For 18 crystals of space group P4/mmm I calculated the formation energy and net spin moment per atom with PBEsol, using VASP, and collected the results below.

```
crystal     formation energy (eV/atom)  net moment per atom (μB)
Fe9Ni2Pt                        0.0231                     2.106
Ru2SnPb3O9                     -1.1484                     0.250
Fe2NiPt                        -0.1457                     1.598
Fe2CoPt5                       -0.1617                     1.230
TiNbPb2O6                      -2.2750                     0.011
MnSn2                           0.1554                     1.006
Na5NiSN2                       -0.2399                     0.111
Co3Pd                           0.0651                     1.340
Cs4LiCoBr8                     -1.3770                     0.123
Ca2TaRuO6                      -2.4724                     0.096
MnAlNi6                        -0.2706                     0.628
TiVFe2                         -0.3140                     0.162
Hf2VNi                         -0.1707                     0.055
NbZn2Ni9                       -0.2167                     0.156
Sr2VFeO6                       -2.5285                     0.281
Ca2IrSnO6                      -1.8367                     0.045
Fe6CuPt                         0.0575                     1.887
Mn6ZnGeC2                      -0.1138                     0.838
```

Of all the crystals here, TiNbPb2O6 has the smallest net spin moment per atom, 0.011 μB, and Fe9Ni2Pt the largest, 2.106 μB. On the whole, formation energy goes up with net spin moment per atom: where the net spin moment per atom is larger, the formation energy tends to be higher too. Compare Sr2VFeO6 and Hf2VNi: Sr2VFeO6 has a net spin moment per atom of 0.281 μB and Hf2VNi one of 0.055 μB, so Sr2VFeO6 has the larger net spin moment per atom. Its formation energy is lower, though: -2.5285 eV/atom for Sr2VFeO6, -0.1707 eV/atom for Hf2VNi. 4 of the crystals contain platinum. Their net spin moment per atom averages 1.705 μB, while the others come to 0.364 μB.